The table brings together 7 point defects in crystals that contain tantalum and their density of states near the Fermi level, change in volume per atom and distance to the site's neighbours, every figure the result of a calculation with PBE, run in the unnamed code.

```
crystal     crystal structure                      defect  DOS within 0.4 eV of the Fermi level (states/eV per atom)  change in volume (%)  mean distance to neighbours (Å)
Hf2TaNbC4                C2/m                       25% Y                                                        0.3                   2.8                            2.415
Ta2Nb3N5                P-6m2                       20% O                                                        0.3                   0.9                            2.302
TaSi3Ge2C2                 Pm                       25% B                                                        0.3                   7.1                            1.950
Zr2Ta5C7                 R-3m   P-doped, cell of 42 atoms                                                        0.3                   2.3                            2.470
TaNbC                    P2/m  Sn-doped, cell of 24 atoms                                                        0.4                   1.1                            2.506
TiTaAl4                  Amm2  Ga-doped, cell of 36 atoms                                                        0.4                  -0.1                            2.855
TaWO4                    Cmmm                    6.25% Br                                                        0.5                   5.4                            2.473
```

The distance to the site's neighbours spans the range from 1.950 Å for TaSi3Ge2C2 with 25% B to 2.855 Å for Ga-doped TiTaAl4. Where the distance to the site's neighbours is larger, the density of states near the Fermi level is usually higher as well. The comparison of Ga-doped TiTaAl4 with TaWO4 with 6.25% Br goes against the trend. With 2.855 Å to 2.473 Å, Ga-doped TiTaAl4 has the larger distance to the site's neighbours, but with 0.4 states/eV per atom to 0.5 states/eV per atom, its density of states near the Fermi level is the lower of the two.